## Computed formation energy and band gap on the k-point mesh for a set of crystals that contain potassium

For 7 crystals that contain potassium, the formation energy and band gap on the k-point mesh were calculated with PBE+U in VASP. The results follow. Zero stands for any gap under 0.1 eV.

```
crystal     structure  formation energy (eV/atom)  gap on the k-point mesh (eV)
K4Eu2SnBi4         Cm                      -0.515                           0.1
K5Mn3O6         I-42d                      -1.662                           0.0
KNa3MnO4          P-1                      -1.724                           0.8
KCrOF3           Pbam                      -2.648                           1.1
K4FeNi3F12       Cmmm                      -2.702                           2.8
Rb2KNi2F7      I4/mmm                      -2.711                           5.7
K4Mn3ZnF12      Im-3m                      -2.982                           2.9
```

Of all entries, Rb2KNi2F7 has the largest band gap on the k-point mesh, at 5.7 eV. K5Mn3O6 has the smallest, at 0.0 eV. A larger band gap on the k-point mesh generally goes with a lower formation energy. Compare K4Eu2SnBi4 and K5Mn3O6. The band gap on the k-point mesh is larger for K4Eu2SnBi4 (0.1 eV) than for K5Mn3O6 (0.0 eV), while the formation energy is higher for K4Eu2SnBi4 (-0.515 eV/atom) than for K5Mn3O6 (-1.662 eV/atom). Averaged over the 4 crystals that contain fluorine, the band gap on the k-point mesh is 3.1 eV. The remaining crystals average 0.3 eV.